In this exercise we work with 9 crystals of space group R-3m, whose basal-plane Drude plasma energy and phonon-limited resistivity at 300 K were computed at the r2SCAN level in the unnamed plane-wave code.

\begin{tabular}{lrr}
\hline
crystal & basal-plane Drude plasma energy (eV) & resistivity from phonons at 300 K (μΩ cm) \\
\hline
Sc2TeSe & 3.4 & 72.50 \\
Sc2SeS & 4.3 & 47.85 \\
Hf2C & 4.4 & 35.85 \\
Ti2C & 4.1 & 29.82 \\
Zr2C & 4.3 & 25.53 \\
PdIrO2 & 3.7 & 22.80 \\
Zr3C2 & 3.5 & 22.09 \\
PdRhO2 & 4.1 & 13.56 \\
Au & 9.1 & 3.42 \\
\hline
\end{tabular}

At the top of the range stands Sc2TeSe, with a phonon-limited resistivity at 300 K of 72.50 μΩ cm. At the bottom stands Au, with 3.42 μΩ cm. For this set, knowing basal-plane Drude plasma energy tells us little about phonon-limited resistivity at 300 K. Moving one element down its group yields Ti2C 29.82 μΩ cm, Zr2C 25.53 μΩ cm, Hf2C 35.85 μΩ cm, but the phonon-limited resistivity at 300 K does not rise or fall consistently along it.